This table contains calculated longitudinal speed of sound and shear modulus for 12 crystals of space group P3m1. Method: PET-OMat-S. Program: UPET 0.3.1.

\begin{tabular}{lrr}
\hline
crystal & longitudinal speed of sound (km/s) & shear modulus (GPa) \\
\hline
Zn2SeS & 4.7 & 29 \\
ScAlAs2 & 4.6 & 13 \\
Al2CS & 8.0 & 58 \\
In3P2N & 4.7 & 32 \\
TiTaN & 5.9 & 102 \\
Al2InBAs4 & 5.0 & 33 \\
Cs3SbAsBr9 & 2.0 & 5 \\
Si2Ge3Sn3 & 4.2 & 28 \\
GaIn5As3P3 & 4.3 & 29 \\
TiAl3Cu & 6.3 & 46 \\
ZrHf3Nb2N6 & 6.2 & 125 \\
HgPbTeSe & 2.3 & 3 \\
\hline
\end{tabular}

The table shows a tendency for the shear modulus to be higher in crystals whose longitudinal speed of sound is higher. An exception is Al2CS: its longitudinal speed of sound is higher than that of ZrHf3Nb2N6 (8.0 km/s against 6.2 km/s), but its shear modulus is lower (58 GPa against 125 GPa). Longitudinal speed of sound: 6.3 km/s (TiAl3Cu) against 5.9 km/s (TiTaN). Shear modulus: 46 GPa (TiAl3Cu) against 102 GPa (TiTaN). Here too the longitudinal speed of sound of TiAl3Cu is higher and its shear modulus is lower, contrary to the tendency. TiAl3Cu and ZrHf3Nb2N6 have nearly the same longitudinal speed of sound (6.3 km/s and 6.2 km/s), but their shear modulus differs clearly: 46 GPa and 125 GPa.